Comparing density, density of states near the Fermi level and mean nearest-neighbour distance across crystals of space group R-3m

For 11 crystals of space group R-3m, the density, density of states near the Fermi level and mean nearest-neighbour distance were calculated with PBE. The calculations were done in GPAW. The table shows the results. PBE usually gives volumes slightly larger than measured. So the densities come out slightly too low.

| crystal | density (g/cm³) | DOS within 0.2 eV of the Fermi level (states/eV per atom) | mean nearest-neighbour distance (Å) |
|---|---|---|---|
| NiPdSi4 | 5.119 | 0.345 | 2.3912 |
| Li2NiAg4Pt | 9.311 | 0.366 | 2.6613 |
| Ba2N | 4.447 | 0.621 | 2.7776 |
| Pb2BrN | 8.683 | 0.131 | 2.7781 |
| CoPdO2 | 7.713 | 0.208 | 1.9422 |
| LiCu | 4.497 | 0.340 | 2.6266 |
| MnPd | 8.805 | 0.727 | 2.6999 |
| NiAg | 9.660 | 1.046 | 2.7126 |
| Al2Cu5Pt | 8.987 | 0.273 | 2.5105 |
| Li2Mg4NiPt | 4.634 | 0.421 | 2.7479 |
| AlCo | 5.739 | 0.890 | 2.4998 |

Among these crystals, the mean nearest-neighbour distance is largest for Pb2BrN, with 2.7781 Å. It is smallest for CoPdO2, with 1.9422 Å. In this table, the density of states near the Fermi level and the mean nearest-neighbour distance are not clearly related.